Calculated volume per atom and band gap of crystals of three elements

Calculations with optB88-vdW in VASP were carried out for 9 crystals of three elements. The table gives the resulting volume per atom and band gap. The mean atomic mass listed in the table is not a result of the calculations but follows directly from the chemical formula.

```json
[
  {"crystal": "AlB2N3", "structure": "Cmc2_1", "volume per atom (Å³)": 7.318, "band gap (eV)": 4.5, "mean atomic mass (u)": 15},
  {"crystal": "KMgF3", "structure": "cubic perovskite", "volume per atom (Å³)": 12.770, "band gap (eV)": 7.3, "mean atomic mass (u)": 24},
  {"crystal": "CdTiO3", "structure": "R3c", "volume per atom (Å³)": 11.554, "band gap (eV)": 2.4, "mean atomic mass (u)": 42},
  {"crystal": "KCdF3", "structure": "cubic perovskite", "volume per atom (Å³)": 17.302, "band gap (eV)": 3.1, "mean atomic mass (u)": 42},
  {"crystal": "Ga4PN3", "structure": "P-43m", "volume per atom (Å³)": 13.745, "band gap (eV)": 0.0, "mean atomic mass (u)": 44},
  {"crystal": "SrZnO2", "structure": "P4/mmm", "volume per atom (Å³)": 14.053, "band gap (eV)": 0.0, "mean atomic mass (u)": 46},
  {"crystal": "HfTiS4", "structure": "P-3m1", "volume per atom (Å³)": 20.911, "band gap (eV)": 0.3, "mean atomic mass (u)": 59},
  {"crystal": "WSiGe", "structure": "I4mm", "volume per atom (Å³)": 14.768, "band gap (eV)": 0.0, "mean atomic mass (u)": 95},
  {"crystal": "Sn2TeSe", "structure": "P4/mmm", "volume per atom (Å³)": 30.509, "band gap (eV)": 0.0, "mean atomic mass (u)": 111}
]
```

There is a general tendency for the band gap to be smaller in crystals with a higher mean atomic mass. Not every pair follows the trend, however. HfTiS4 has a higher mean atomic mass than Ga4PN3, with 59 u compared with 44 u, but its band gap of 0.3 eV is larger than the 0.0 eV of Ga4PN3.